**Volumes per atom for a set of crystals that contain indium**

This table records the volumes per atom calculated for 10 crystals that contain indium. CP2K was used with PBE throughout. No calculation was needed for the mean atomic mass, which followed from the formula.

| crystal | structure | volume per atom (Å³) | mean atomic mass (u) |
|---|---|---|---|
| InAlN2 | Pmn2_1 | 13.19 | 42.5 |
| LaInPdO4 | I4mm | 14.02 | 60.6 |
| Sc2InNi2 | P4/mbm | 17.25 | 64.4 |
| AlInPd | half-Heusler | 20.28 | 82.7 |
| In3As2N | Imm2 | 24.56 | 84.7 |
| GaIn3P4 | Amm2 | 25.18 | 67.3 |
| AlGa2In4As7 | C2 | 27.13 | 82.2 |
| In6SbAs4P | Cm | 30.44 | 95.1 |
| AlGa6InSb8 | F-43m | 31.11 | 95.9 |
| AlGaIn3Sb5 | Pm | 34.19 | 105.0 |

In most cases, a higher mean atomic mass went with a larger volume per atom. One counterexample was AlInPd, whose mean atomic mass of 82.7 u was higher than that of GaIn3P4, at 67.3 u. Its volume per atom, 20.28 Å³, was nevertheless smaller than the 25.18 Å³ found for GaIn3P4. No crystal in the table had a volume per atom above that of AlGaIn3Sb5, which was 34.19 Å³, or below that of InAlN2, which was 13.19 Å³.

Volumes from PBE are usually slightly larger than measured ones, which makes the densities slightly too low.